Shear modulus and elastic constant C11 for a set of crystals that contain niobium

The following table gives the calculated shear modulus and elastic constant C11 for each of 11 crystals that contain niobium. All values were obtained with PET-MAD-S 1.6 in UPET.

```
crystal             shear modulus (GPa)  C11 (GPa)
Rb4NbGaF12 (P-3m1)                   11       49.8
TaNbSe8 (P422)                       36      116.5
YNbSeN2 (P-6m2)                      50      220.5
TaNbGe2 (P4/mmm)                     53      222.3
TaNb6P7 (P-6m2)                     112      262.6
NbAlRu2 (Heusler)                   114      384.1
NbSi2C3 (P3m1)                      113      384.5
HfNbCN (P4/mmm)                     148      458.7
HfTa2Nb2C5 (R-3m)                   158      461.7
Ta2NbN3 (P-62c)                     169      475.5
HfNb2VN4 (P-6m2)                    179      514.4
```

A higher shear modulus is generally accompanied by a higher elastic constant C11 in this table. Consider, as a counterexample, NbAlRu2 and NbSi2C3. The shear modulus is 114 GPa for NbAlRu2 and 113 GPa for NbSi2C3, whereas the elastic constant C11 is 384.1 GPa and 384.5 GPa, so the elastic constant C11 of NbAlRu2 is lower despite its higher shear modulus.